## Elastic constant C12, Debye temperature and elastic constant C44 across crystals that contain antimony

For 11 crystals that contain antimony the table gives elastic constant C12, Debye temperature and elastic constant C44, each value calculated at the PET-MAD-S 1.6 level with UPET.

```
crystal             C12 (GPa)  elastic Debye temperature (K)  C44 (GPa)
Rb2AgSbI6 (P4/mmm)      10.93                         120.52          4
LaSb (rock salt)        12.21                         221.95         20
Ga2InSb2As (I-4m2)      20.45                         242.27         36
Ge3Sb4 (P6_3/m)         20.50                         141.95          9
Al5Sb3As2 (I-4m2)       22.16                         316.87         44
LiSbS3 (R3c)            27.97                         329.74         30
In5Sb4As (R3m)          30.51                         202.84         19
Al3Ga3Sb5P (P3m1)       34.06                         286.43         29
In4Sb3N (P-4m2)         36.33                         206.19         28
InBSbP (R3m)            41.83                         355.51         41
Ti4InSbC2 (P-6m2)       76.54                         492.23         84
```

Of all the crystals here, the Debye temperature is highest for Ti4InSbC2 (492.23 K) and lowest for Rb2AgSbI6 (120.52 K). The elastic constant C44 and the Debye temperature go the same way on the whole, in that the higher the one, the higher the other, as a rule rather than without fail. The tendency does not hold for every pair. Ga2InSb2As has the higher elastic constant C44 (36 GPa against 30 GPa for LiSbS3), yet its Debye temperature of 242.27 K is lower than that of LiSbS3, at 329.74 K.